Computed volume per atom and band gap for crystals that contain oxygen

For 15 crystals that contain oxygen, the volume per atom and band gap were calculated with vdW-DF-C09 using SIESTA 5.4.2 and are given below.

\begin{tabular}{lrrr}
\hline
crystal & structure & volume per atom (Å³) & band gap (eV) \\
\hline
WO2 & P2\_1/c & 9.9 & 0.00 \\
TiGe4SnO12 & C2 & 13.2 & 2.63 \\
TaNb2VO10 & Pm & 13.4 & 1.35 \\
K2TaNbO6 & P4mm & 12.7 & 1.45 \\
BaBiO3 & R-3 & 16.8 & 0.00 \\
BaNbO3 & cubic perovskite & 13.6 & 0.00 \\
KTaO3 & R3m & 12.7 & 2.03 \\
ZnCdO2 & P4/mmm & 11.9 & 0.00 \\
NbSO & Cmmm & 15.3 & 0.00 \\
BaTiAl2O6 & P4/mmm & 10.4 & 0.40 \\
Sr2HfTaO6 & C2/m & 13.3 & 0.00 \\
Ge2SnO6 & C2/c & 13.1 & 1.63 \\
CoPdSeO & R3m & 13.9 & 0.00 \\
Sc3TiAl2O9 & P4/mmm & 10.1 & 0.00 \\
Zn2HgO3 & R3 & 13.5 & 0.00 \\
\hline
\end{tabular}

No clear link between the volume per atom and the band gap is apparent in these data. Of the crystals listed, BaBiO3 has the largest volume per atom (16.8 Å³) and WO2 the smallest (9.9 Å³). The volume per atom hardly distinguishes TiGe4SnO12 from TaNb2VO10, at 13.2 Å³ and 13.4 Å³. The band gap, at 2.63 eV and 1.35 eV, does. The mean volume per atom is 11.2 Å³ for the 3 crystals that contain titanium and 13.3 Å³ for all others.